Table of volume per atom and density for a set of crystals that contain iridium

Using VASP with LDA, we computed the volume per atom and density for a set of 18 crystals that contain iridium, listed in the table that follows. The mean atomic mass listed for each crystal is fixed by its formula and is not an outcome of the calculations.

| crystal | mean atomic mass (u) | volume per atom (Å³) | density (g/cm³) |
|---|---|---|---|
| Pt3Ir (Cu3Au type) | 194.37 | 14.58 | 22.1 |
| Pt5Ir3 (R-3m) | 194.01 | 14.47 | 22.3 |
| IrOs (Imma) | 191.22 | 13.84 | 22.9 |
| HfIr3 (Cu3Au type) | 188.79 | 14.86 | 21.1 |
| ScIr3 (Cu3Au type) | 155.40 | 14.59 | 17.7 |
| Nb3Ir5 (R-3m) | 154.98 | 14.90 | 17.3 |
| IrTc (CsCl type) | 144.61 | 14.23 | 16.9 |
| IrMo (Pmma) | 144.09 | 14.37 | 16.6 |
| Ir2P (antifluorite) | 138.47 | 14.01 | 16.4 |
| LaIrSi (P2_13) | 119.74 | 21.08 | 9.4 |
| ScIr (CsCl type) | 118.59 | 15.84 | 12.4 |
| IrP (rock salt) | 111.60 | 14.37 | 12.9 |
| Ga3Ir (P4_2/mnm) | 100.35 | 17.03 | 9.8 |
| Zn3Ir (P4_2/mnm) | 97.09 | 16.89 | 9.5 |
| LaIrSi3 (I4mm) | 83.08 | 17.50 | 7.9 |
| Ba2IrO4 (I4/mmm) | 75.84 | 14.82 | 8.5 |
| CaIrN2 (R-3m) | 65.08 | 11.12 | 9.7 |
| Ba2IrO6F (Fm-3m) | 58.19 | 12.50 | 7.7 |

Crystals with a higher mean atomic mass mostly have a higher density as well, though the trend is not strict. Not every crystal fits, though. LaIrSi has a mean atomic mass of 119.74 u against 100.35 u for Ga3Ir, but its density, at 9.4 g/cm³, is lower than the 9.8 g/cm³ of Ga3Ir. Although the atoms of LaIrSi are heavier than those of Ga3Ir, LaIrSi is less dense. This comes down to space: the volume per atom is 21.08 Å³ for LaIrSi and 17.03 Å³ for Ga3Ir. The highest density belongs to IrOs and the lowest density to Ba2IrO6F, with 22.9 g/cm³ and 7.7 g/cm³ respectively.